## Table of point defects in crystals that contain magnesium with change in volume per atom, maximum gap near the Fermi level and distance to the site's neighbours

Below are 7 point defects in crystals that contain magnesium. Their change in volume per atom, maximum gap near the Fermi level and distance to the site's neighbours were calculated with LDA. The program was the unnamed code.

| crystal | crystal structure | defect | change in volume (%) | max. gap near the Fermi level (eV) | mean distance to neighbours (Å) |
|---|---|---|---|---|---|
| KMgP | Cmme | Ca-doped, −4.5% biaxial strain in the (110) plane, cell of 24 atoms | -0.66 | 1.642 | 3.40 |
| Mg2ZnCd2HgTe6 | C2 | 16.7% In | 1.01 | 0.752 | 2.84 |
| Mg5CdTe6 | C2 | Sb-doped, cell of 36 atoms | 1.18 | 0.359 | 3.01 |
| Mg2SeS | C2/m | Br-doped, −2.4% biaxial strain in the (11-20) plane, cell of 36 atoms | 1.42 | 1.734 | 2.77 |
| MgSiO3 | R-3 | Au-doped, cell of 70 atoms | 1.66 | 3.501 | 2.23 |
| MgO | rock salt | 3.7% Au | 2.07 | 1.965 | 2.24 |
| Mg6CdO7 | R-3m | 14.3% Cl | 21.59 | 1.107 | 2.73 |

The distance to the site's neighbours and the change in volume per atom tend to move in opposite directions. There may be exceptions. Compare Mg6CdO7 with 14.3% Cl with Au-doped MgSiO3. Mg6CdO7 with 14.3% Cl has a distance to the site's neighbours of 2.73 Å, Au-doped MgSiO3 one of 2.23 Å. Still, Mg6CdO7 with 14.3% Cl has a larger change in volume per atom, with 21.59 % against 1.66 %. Br-doped Mg2SeS (2.77 Å) and Mg6CdO7 with 14.3% Cl (2.73 Å) are close in distance to the site's neighbours. In change in volume per atom they are far apart, at 1.42 % and 21.59 %. Averaged over the 3 crystals that contain oxygen, the change in volume per atom is 8.44 %. Averaged over the others, it is 0.74 %. Mg6CdO7 with 14.3% Cl has the largest change in volume per atom, with 21.59 %. Ca-doped KMgP has the smallest, with -0.66 %.